Crystals that contain platinum: calculated basal-plane product of resistivity and mean free path, density of states near the Fermi level and elastic constant C12

Here are the basal-plane product of resistivity and mean free path, density of states near the Fermi level and elastic constant C12 I got for 9 crystals that contain platinum. All values were calculated in the unnamed code with PBEsol.

| crystal | basal-plane product of resistivity and mean free path (×10⁻¹⁶ Ω m²) | DOS within 0.2 eV of the Fermi level (states/eV per atom) | C12 (GPa) |
|---|---|---|---|
| Ta2PtRu (I4/mmm) | 6.70 | 0.7 | 266.25 |
| Pt3Re (I4/mmm) | 6.60 | 0.7 | 259.15 |
| PtWMo2 (P4/mmm) | 5.92 | 0.8 | 248.80 |
| PtRhIr2 (I4/mmm) | 3.95 | 1.3 | 235.46 |
| Pt2RhIr (P3m1) | 4.42 | 1.4 | 218.94 |
| NiPtGe (P4/nmm) | 26.39 | 0.2 | 182.09 |
| TiPtRuSi2 (I-4m2) | 15.25 | 0.5 | 160.14 |
| TiAgPt2 (P-6m2) | 5.85 | 0.8 | 142.45 |
| PtSnO2 (R-3m) | 10.43 | 0.4 | 92.20 |

Crystals with a larger basal-plane product of resistivity and mean free path mostly had a lower density of states near the Fermi level. One exception was Pt2RhIr: its basal-plane product of resistivity and mean free path was larger than that of PtRhIr2 (4.42 ×10⁻¹⁶ Ω m² against 3.95 ×10⁻¹⁶ Ω m²), yet its density of states near the Fermi level was higher (1.4 states/eV per atom against 1.3 states/eV per atom). The density of states near the Fermi level ranged from 0.2 states/eV per atom for NiPtGe up to 1.4 states/eV per atom for Pt2RhIr.